### Calculated density of states near the Fermi level and work function of films with (001) faces

The density of states near the Fermi level and work function of 7 films with (001) faces are shown below. They were computed with GPAW 26.7.0 at the MS2 level. The geometries come from an earlier relaxation with PBEsol.

```
crystal         crystal structure                     film  DOS within 0.2 eV of the Fermi level (states/eV per atom)  work function (eV)
Fe(001)                         –  13 Å, Fe at the surface                                                       0.97                3.83
Nb(001)                       bcc                    4.9 Å                                                       0.91                3.72
Ta3Si2Ge4(001)                 C2                   13.4 Å                                                       0.61                4.36
TiSi2(001)                   Fddd                   10.6 Å                                                       0.53                3.71
TeSe(001)                  P4/mmm                    9.4 Å                                                       0.52                4.42
AlAs(001)               rock salt                   10.5 Å                                                       0.36                4.88
SiP2(001)                    Pa-3                    8.5 Å                                                       0.04                5.07
```

- The table shows a tendency. The larger the work function, the lower the density of states near the Fermi level, in most cases.
- Compare Fe(001) and TiSi2(001). The work function is 3.83 eV for Fe(001) and 3.71 eV for TiSi2(001). The density of states near the Fermi level is 0.97 states/eV per atom for Fe(001) and 0.53 states/eV per atom for TiSi2(001). So Fe(001) has the larger work function but the higher density of states near the Fermi level.
- The work function of SiP2(001) is 5.07 eV. This is the largest value in the table. The work function of TiSi2(001) is the smallest, at 3.71 eV.
- The work function of Nb(001) and TiSi2(001) is nearly the same (3.72 eV and 3.71 eV). Their density of states near the Fermi level values, 0.91 states/eV per atom and 0.53 states/eV per atom, are clearly apart.